### Point defects in crystals that contain arsenic and their calculated outward shift of the neighbours and maximum shift of a host atom

For 8 point defects in crystals that contain arsenic, the outward shift of the neighbours and maximum shift of a host atom were calculated with MACE-MPA-0, using MACE, and the results are collected in the table.

```json
[
  {"crystal": "LaAs", "crystal structure": "rock salt", "defect": "La vacancy, cell of 53 atoms", "mean outward shift of neighbours (Å)": 0.1, "max. shift of a host atom (Å)": 0.14},
  {"crystal": "AlIn2As2P", "crystal structure": "Cm", "defect": "P-on-As antisite (next to 2 Al and 2 In), cell of 36 atoms", "mean outward shift of neighbours (Å)": -0.1, "max. shift of a host atom (Å)": 0.10},
  {"crystal": "In6Sb2As3P", "crystal structure": "P3m1", "defect": "P-on-As antisite (site 3 of 3), cell of 36 atoms", "mean outward shift of neighbours (Å)": -0.1, "max. shift of a host atom (Å)": 0.08},
  {"crystal": "In3As2P", "crystal structure": "P3m1", "defect": "P vacancy, cell of 23 atoms", "mean outward shift of neighbours (Å)": -0.3, "max. shift of a host atom (Å)": 0.73},
  {"crystal": "BeGeAsP", "crystal structure": "R3m", "defect": "Be vacancy, cell of 27 atoms", "mean outward shift of neighbours (Å)": -0.2, "max. shift of a host atom (Å)": 0.20},
  {"crystal": "Al4Sb2AsP", "crystal structure": "R3m", "defect": "Sb-on-P antisite, cell of 32 atoms", "mean outward shift of neighbours (Å)": 0.2, "max. shift of a host atom (Å)": 0.31},
  {"crystal": "Ga3InSb3As", "crystal structure": "Amm2", "defect": "Sb vacancy (next to 2 Ga and 2 In), cell of 31 atoms", "mean outward shift of neighbours (Å)": -0.6, "max. shift of a host atom (Å)": 0.84},
  {"crystal": "GaIn4AsP4", "crystal structure": "R3m", "defect": "In vacancy (site 1 of 4), cell of 29 atoms", "mean outward shift of neighbours (Å)": -0.2, "max. shift of a host atom (Å)": 0.39}
]
```

As a rule, where the maximum shift of a host atom is larger, the outward shift of the neighbours is smaller. The tendency does not hold for the Sb-on-P antisite in Al4Sb2AsP compared with the P-on-As antisite in AlIn2As2P. With 0.31 Å its maximum shift of a host atom is larger than the 0.10 Å of the P-on-As antisite in AlIn2As2P, while its outward shift of the neighbours of 0.2 Å is larger than -0.1 Å.